## Point defects in crystals that contain aluminium: density of states near the Fermi level, defect formation energy and outward shift of the neighbours

The table lists the density of states near the Fermi level, defect formation energy and outward shift of the neighbours of 13 point defects in crystals that contain aluminium, calculated with PBEsol in VASP.

```
crystal,crystal structure,defect,DOS within 0.4 eV of the Fermi level (states/eV per atom),defect formation energy (eV),mean outward shift of neighbours (Å)
SrAlSi,P-6m2,"Sr vacancy, cell of 23 atoms",0.38,2.879,-0.1
Ta3Al5,P4/mmm,"Ta vacancy (site 1 of 3), cell of 31 atoms",0.52,2.174,0.0
AlSb,P1,"Sb vacancy (site 5 of 5), cell of 29 atoms",0.43,1.358,0.3
AlInSbN,P3m1,"Sb-on-In antisite (3-fold site), cell of 32 atoms",0.23,1.321,0.1
Al8CuPtW2,P4/mmm,"Pt-on-Al antisite, cell of 24 atoms",0.34,0.959,-0.1
Sc2Ta2Al3,P6/mmm,"Al-on-Sc antisite, cell of 28 atoms",0.55,0.700,0.0
Al3Ni2Cu,P4mm,"Cu-on-Al antisite (next to 8 Al, 1 Cu and 5 Ni), cell of 24 atoms",0.36,0.686,0.0
Nb2AlCu,Pmmm,"Nb-on-Cu antisite, cell of 32 atoms",0.65,0.296,0.0
NbAl10Mo,P312,"Nb-on-Al antisite (site 1 of 5), cell of 36 atoms",0.34,0.279,0.0
Al4CoCu,P4/mmm,"Co-on-Al antisite, cell of 24 atoms",0.50,0.217,-0.2
Al3CoAg2,P3m1,"Co-on-Ag antisite (next to 6 Ag, 3 Al and 3 Co), cell of 24 atoms",0.65,0.171,-0.1
Al5Ag3,Amm2,"Al-on-Ag antisite (next to 4 Ag and 8 Al), cell of 32 atoms",0.34,0.025,0.0
TiTaAl6,Cmmm,"Ti-on-Ta antisite, cell of 32 atoms",0.35,-0.328,0.0
```

Defect formation energy: maximum 2.879 eV (the Sr vacancy in SrAlSi), minimum -0.328 eV (the Ti-on-Ta antisite in TiTaAl6). There is no clear relation between the outward shift of the neighbours and the defect formation energy of these crystals. Each defect is neutral, and any atom added or removed is exchanged with its pure element.